Below are calculated values of the heat capacity at 300 K and transverse speed of sound for 17 crystals that contain silver. The method is PET-OMAD-S, and the program is UPET 0.3.1.

<table>
<tr><th>crystal</th><th>structure</th><th>isobaric heat capacity at 300 K (J/(K·mol of atoms))</th><th>transverse speed of sound (km/s)</th></tr>
<tr><td>InAg2Au</td><td>P-3m1</td><td>26</td><td>1.59</td></tr>
<tr><td>Na2AgSn</td><td>F-43m</td><td>26</td><td>1.75</td></tr>
<tr><td>AlAg3</td><td>Cu3Au type</td><td>26</td><td>1.79</td></tr>
<tr><td>InAgSe2</td><td>R-3m</td><td>25</td><td>1.82</td></tr>
<tr><td>AgAu</td><td>P4/mmm</td><td>25</td><td>1.59</td></tr>
<tr><td>Y3InAg2</td><td>P-3m1</td><td>25</td><td>1.87</td></tr>
<tr><td>LaAgSb2</td><td>P4/nmm</td><td>25</td><td>1.90</td></tr>
<tr><td>AgPt</td><td>P-3m1</td><td>25</td><td>1.94</td></tr>
<tr><td>AgPd</td><td>P4/mmm</td><td>25</td><td>2.04</td></tr>
<tr><td>SrAgP</td><td>P6_3/mmc</td><td>24</td><td>2.65</td></tr>
<tr><td>AgRh3</td><td>Cu3Au type</td><td>24</td><td>2.85</td></tr>
<tr><td>Al2CuAg</td><td>P2/m</td><td>24</td><td>2.85</td></tr>
<tr><td>AlAg</td><td>Pmmn</td><td>24</td><td>2.56</td></tr>
<tr><td>Li2MgAg3</td><td>P-3m1</td><td>24</td><td>1.62</td></tr>
<tr><td>LiAg2Si</td><td>Heusler</td><td>24</td><td>2.13</td></tr>
<tr><td>AlAg</td><td>NiAs type</td><td>24</td><td>2.15</td></tr>
<tr><td>Al2CuAgS4</td><td>I-4</td><td>22</td><td>2.54</td></tr>
</table>

If only the 3 crystals that contain indium are counted, the mean transverse speed of sound is 1.76 km/s. The other crystals give a mean of 2.17 km/s. As a tendency, the transverse speed of sound is lower in crystals whose heat capacity at 300 K is higher. This does not hold for every pair. Compare AgPd with Li2MgAg3. The heat capacity at 300 K is higher for AgPd (25 J/(K·mol of atoms)) than for Li2MgAg3 (24 J/(K·mol of atoms)). Still, the transverse speed of sound of AgPd is higher, at 2.04 km/s against 1.62 km/s.